What the table holds is the electron affinity, ionisation energy and band gap of 15 films that contain arsenic, and every value comes from an LDA calculation run in CP2K 2026.2. Before any of these calculations, the crystal structures had been relaxed with PBEsol, which is another method.

```
crystal	crystal structure	film	electron affinity (eV)	ionisation energy (eV)	band gap (eV)
Na3AsS4(001)	I-43m	7.0 Å	4.2	6.194	2.0
Al3AsP2(11-20)	P3m1	3.9 Å	3.9	6.047	2.1
Ga5As2P3(11-20)	R3m	3.9 Å	3.9	5.524	1.6
Al5InAs3P3(010)	Cm	12.0 Å	4.4	5.470	1.0
AlAs(10-10)	wurtzite	10.4 Å	3.9	5.434	1.5
AlGa3As2P2(11-20)	R3m	5.9 Å	5.1	5.381	0.2
AlIn2As3(100)	Imm2	4.2 Å	3.7	5.348	1.6
Ga4InAs5(11-20)	R3m	4.1 Å	3.8	5.267	1.5
In3AsP2(11-20)	P3m1	6.3 Å	4.8	5.255	0.5
Ga3AlAs4(11-20)	R3m	6.0 Å	5.0	5.150	0.2
Ga5As4P(11-20)	R3m	6.0 Å	5.0	5.141	0.2
Ga4InSb2As3(010)	Cm	4.2 Å	3.9	5.108	1.2
In5SbAs4(11-20)	R3m	6.6 Å	4.6	4.958	0.3
AlIn2Sb2As(11-20)	P3m1	8.9 Å	4.1	4.954	0.9
InAs(110)	zinc blende	12.9 Å	4.4	4.928	0.5
```

Of all the crystals here, AlGa3As2P2(11-20) gives the largest electron affinity, 5.1 eV, and AlIn2As3(100) the smallest electron affinity, 3.7 eV. On the whole, band gap and electron affinity pull in opposite directions, in the sense that crystals whose band gap is larger mostly have a smaller electron affinity. One exception is Na3AsS4(001) against AlAs(10-10): Na3AsS4(001) has the larger band gap (2.0 eV against 1.5 eV), yet its electron affinity is larger, 4.2 eV against 3.9 eV.